# Calculated volume per atom, density and density of states near the Fermi level for crystals of four elements

The table lists volume per atom, density and density of states near the Fermi level for 12 crystals of four elements, calculated with PBE in GPAW. The mean atomic mass is derived from the composition alone, not from the calculations.

<table>
<tr><th>crystal</th><th>mean atomic mass (u)</th><th>volume per atom (Å³)</th><th>density (g/cm³)</th><th>DOS within 0.2 eV of the Fermi level (states/eV per atom)</th></tr>
<tr><td>GaIn2SbAs2 (P3m1)</td><td>95.2</td><td>29.607</td><td>5.337</td><td>0.1</td></tr>
<tr><td>InTlAsCl (Fmmm)</td><td>107.4</td><td>29.776</td><td>5.989</td><td>0.2</td></tr>
<tr><td>Hf2TiC2N (P-3m1)</td><td>73.8</td><td>11.614</td><td>10.553</td><td>0.2</td></tr>
<tr><td>Al2GaAsN2 (P3m1)</td><td>37.8</td><td>14.251</td><td>4.401</td><td>0.2</td></tr>
<tr><td>Hf2NbC2N (I4mm)</td><td>81.3</td><td>11.889</td><td>11.358</td><td>0.3</td></tr>
<tr><td>InSbTe2O2 (Cmmm)</td><td>87.3</td><td>23.280</td><td>6.227</td><td>0.3</td></tr>
<tr><td>CoPd3Si3Ge (Pm)</td><td>66.9</td><td>14.585</td><td>7.615</td><td>0.3</td></tr>
<tr><td>Au4SiPbP4 (Amm2)</td><td>114.7</td><td>21.008</td><td>9.066</td><td>0.3</td></tr>
<tr><td>TaAl5CuW (P4/mmm)</td><td>70.4</td><td>15.298</td><td>7.642</td><td>0.4</td></tr>
<tr><td>Nb2Mo2Se5S (Pm)</td><td>80.5</td><td>19.451</td><td>6.869</td><td>0.4</td></tr>
<tr><td>InAuSeS (R3m)</td><td>105.7</td><td>21.441</td><td>8.187</td><td>0.5</td></tr>
<tr><td>Mn3GaFe3Bi (P-6m2)</td><td>76.4</td><td>13.578</td><td>9.341</td><td>0.9</td></tr>
</table>

Of all entries, InTlAsCl reaches the largest volume per atom (29.776 Å³), while Hf2TiC2N has the smallest (11.614 Å³). Crystals with a larger volume per atom mostly have a higher mean atomic mass as well.

TaAl5CuW and Hf2NbC2N go against this: TaAl5CuW has the larger volume per atom (15.298 Å³ against 11.889 Å³), yet its mean atomic mass is lower, 70.4 u against 81.3 u. Another case is GaIn2SbAs2 against Au4SiPbP4. The volume per atom is 29.607 Å³ for GaIn2SbAs2 and 21.008 Å³ for Au4SiPbP4, so GaIn2SbAs2 has the larger volume per atom. Its mean atomic mass, however, is lower, at 95.2 u compared with 114.7 u for Au4SiPbP4.

With PBE, volumes are usually a little too large, so the densities here are likely slightly low.